# Results for films that contain platinum: work function and density of states near the Fermi level

Listed below are 11 films that contain platinum together with their work function and density of states near the Fermi level. Each value comes from a calculation with r2SCAN+rVV10 in VASP. All calculations used structures that had been relaxed beforehand with r2SCAN.

```json
[
  {"crystal": "PtRu(110)", "crystal structure": "P4/mmm", "film": "11.4 Å", "work function (eV)": 5.40, "DOS within 0.2 eV of the Fermi level (states/eV per atom)": 1.394},
  {"crystal": "AlPt(001)", "crystal structure": "P2_13", "film": "9.7 Å", "work function (eV)": 4.61, "DOS within 0.2 eV of the Fermi level (states/eV per atom)": 0.276},
  {"crystal": "NiPtGe2(100)", "crystal structure": "Pmn2_1", "film": "7.2 Å", "work function (eV)": 4.85, "DOS within 0.2 eV of the Fermi level (states/eV per atom)": 0.470},
  {"crystal": "CoPtSiGe(100)", "crystal structure": "Pmn2_1", "film": "8.7 Å", "work function (eV)": 4.89, "DOS within 0.2 eV of the Fermi level (states/eV per atom)": 0.519},
  {"crystal": "HgPt3(111)", "crystal structure": "Cu3Au type", "film": "9.3 Å", "work function (eV)": 5.23, "DOS within 0.2 eV of the Fermi level (states/eV per atom)": 1.019},
  {"crystal": "Al3NiPt(11-20)", "crystal structure": "P3m1", "film": "6.2 Å", "work function (eV)": 4.78, "DOS within 0.2 eV of the Fermi level (states/eV per atom)": 0.359},
  {"crystal": "CdPt3(111)", "crystal structure": "Cu3Au type", "film": "11.5 Å", "work function (eV)": 5.07, "DOS within 0.2 eV of the Fermi level (states/eV per atom)": 0.947},
  {"crystal": "PtGe(001)", "crystal structure": "Pnma", "film": "9.1 Å", "work function (eV)": 4.83, "DOS within 0.2 eV of the Fermi level (states/eV per atom)": 0.399},
  {"crystal": "TiPtGe2(010)", "crystal structure": "Pmc2_1", "film": "19.3 Å", "work function (eV)": 4.89, "DOS within 0.2 eV of the Fermi level (states/eV per atom)": 0.555},
  {"crystal": "PdPt(110)", "crystal structure": "P4/mmm", "film": "17.5 Å", "work function (eV)": 5.48, "DOS within 0.2 eV of the Fermi level (states/eV per atom)": 1.769},
  {"crystal": "PtSn4(110)", "crystal structure": "Ccce", "film": "8.4 Å", "work function (eV)": 4.35, "DOS within 0.2 eV of the Fermi level (states/eV per atom)": 0.454}
]
```

Of the crystals in the table, PdPt(110) has the largest work function, at 5.48 eV, and PtSn4(110) has the smallest, at 4.35 eV. In most cases, a higher density of states near the Fermi level goes together with a larger work function. One exception: PtSn4(110) has a higher density of states near the Fermi level than Al3NiPt(11-20) (0.454 states/eV per atom against 0.359 states/eV per atom), while the work function of PtSn4(110) is smaller (4.35 eV against 4.78 eV).